**Mean nearest-neighbour distance and surface energy of films that contain selenium**

Table 1 lists the mean nearest-neighbour distance and surface energy of 13 films that contain selenium, calculated at the PET-OMat-S level with UPET.

```
crystal          crystal structure    film  mean nearest-neighbour distance (Å)  surface energy (J/m²)
FeSe2(010)                    Pnnm  14.5 Å                                 2.33                    0.8
Zn4BeSe5(100)                I-4m2   5.9 Å                                 2.37                    0.4
Cu2GeSe3(100)                 Imm2   6.1 Å                                 2.38                    0.3
TlCuSe2(110)                 I-42d   4.1 Å                                 2.43                    0.2
Ti2SeS(11-20)                P-6m2  11.5 Å                                 2.45                    0.9
OsSbSe(010)                 P2_1/c   9.5 Å                                 2.50                    1.0
ZnCdTeSe(11-20)                R3m   6.4 Å                                 2.54                    0.3
SrAlGaSe4(100)              P4/nbm  11.5 Å                                 2.54                    0.2
Nb2Se3(010)                 P2_1/m   5.2 Å                                 2.55                    0.7
Pb2SeS(110)                   P2/m   3.7 Å                                 2.71                    0.4
Sb4Te5Se(010)                   Cm   4.2 Å                                 2.74                    0.1
SnPbSe2(100)                P4/nmm   6.5 Å                                 2.75                    0.4
Pb2TeSe(11-20)                R-3m   6.8 Å                                 3.01                    0.4
```

For these crystals, knowing the surface energy gives little indication of the mean nearest-neighbour distance. Of all entries, Pb2TeSe(11-20) has the largest mean nearest-neighbour distance (3.01 Å) and FeSe2(010) the smallest (2.33 Å).